For 9 crystals of space group C2/m, the band gaps were calculated with optB88-vdW in SIESTA 5.4.2 and are given in the table. The geometries come from a prior relaxation with r2SCAN+D3(BJ). The formula alone determines the mean atomic mass given in the table.

```
crystal     mean atomic mass (u)  band gap (eV)
HfMo2O8                     45.3            3.0
ZrHfMo4O16                  41.3            2.9
ZrMo2O8                     37.4            2.8
AlSe                        53.0            1.4
PtSn2S6                     69.4            1.2
Sb2AsTe2                   114.7            0.0
Pt3Te4Se2                  139.3            0.0
In3Se4                      94.3            0.0
In3Te4                     122.1            0.0
```

Mean band gap: 2.9 eV for the 3 crystals that contain molybdenum, 0.4 eV for the rest. The tendency is clear but not strict: a larger band gap usually means a lower mean atomic mass. An exception: HfMo2O8, with band gap 3.0 eV, has a mean atomic mass of 45.3 u, while ZrMo2O8, with band gap 2.8 eV, has 37.4 u. So HfMo2O8 has the larger band gap, but its mean atomic mass is higher.